### Results for band gap, density and lattice parameter a of crystals of space group C222

The band gap, density and lattice parameter a of 7 crystals of space group C222 have been calculated with r2SCAN+rVV10, using the unnamed code. The results are collected in the following table.

\begin{tabular}{lrrr}
\hline
crystal & band gap (eV) & density (g/cm³) & a (Å) \\
\hline
Ge2CO6 & 4.265 & 3.623 & 5.001 \\
Si2GeO6 & 5.360 & 2.881 & 5.110 \\
ZrSi2O6 & 5.467 & 2.650 & 5.156 \\
ZrTi3O8 & 2.649 & 4.166 & 5.410 \\
Ge2SnO6 & 3.280 & 3.670 & 5.464 \\
AuPdSn8 & 0.000 & 8.550 & 6.461 \\
Mg2CdHg2Te5 & 1.035 & 5.836 & 6.511 \\
\hline
\end{tabular}

A tendency is seen for the density to rise with the lattice parameter a: a larger lattice parameter a mostly goes with a higher density. This tendency is not followed by ZrSi2O6 and Ge2CO6. Although ZrSi2O6 has the larger lattice parameter a (5.156 Å, compared with 5.001 Å for Ge2CO6), its density of 2.650 g/cm³ is lower than the 3.623 g/cm³ of Ge2CO6. The 3 crystals that contain germanium have a mean lattice parameter a of 5.192 Å. For the others, the mean is 5.885 Å. Of all entries, Mg2CdHg2Te5 has the largest lattice parameter a, at 6.511 Å, while Ge2CO6 has the smallest, at 5.001 Å. Although AuPdSn8 and Mg2CdHg2Te5 have almost equal lattice parameters a (6.461 Å and 6.511 Å), their densities are clearly different, at 8.550 g/cm³ and 5.836 g/cm³.